Table of median optical transition energy, effective electron mass and refractive index at 589 nm for crystals that contain barium

All entries in the table come from PBEsol calculations in GPAW and give the median optical transition energy, effective electron mass and refractive index at 589 nm of 6 crystals that contain barium.

\begin{tabular}{lrrrr}
\hline
crystal & structure & median optical transition energy (eV) & electron mass (mₑ) & refractive index at 589 nm \\
\hline
Ba2ZrTiO6 & P4/mmm & 7.248 & 0.58 & 2.584 \\
BaO & NiAs type & 7.171 & 0.52 & 2.363 \\
Ba2BiSbO6 & R-3 & 6.738 & 0.36 & 2.606 \\
Ba2TaBiO6 & C2/m & 6.398 & 0.47 & 2.578 \\
Ba3AsPS8 & P3m1 & 5.734 & 0.36 & 2.782 \\
Ba3As2S8 & P-3m1 & 5.557 & 0.34 & 2.844 \\
\hline
\end{tabular}

- Of all entries, Ba2ZrTiO6 has the highest median optical transition energy, at 7.248 eV, and Ba3As2S8 the lowest median optical transition energy, at 5.557 eV.
- The effective electron mass is usually larger where the median optical transition energy is higher.
- Ba2BiSbO6 runs against this trend: its median optical transition energy is higher than that of Ba2TaBiO6 (6.738 eV against 6.398 eV), yet its effective electron mass is smaller (0.36 mₑ against 0.47 mₑ).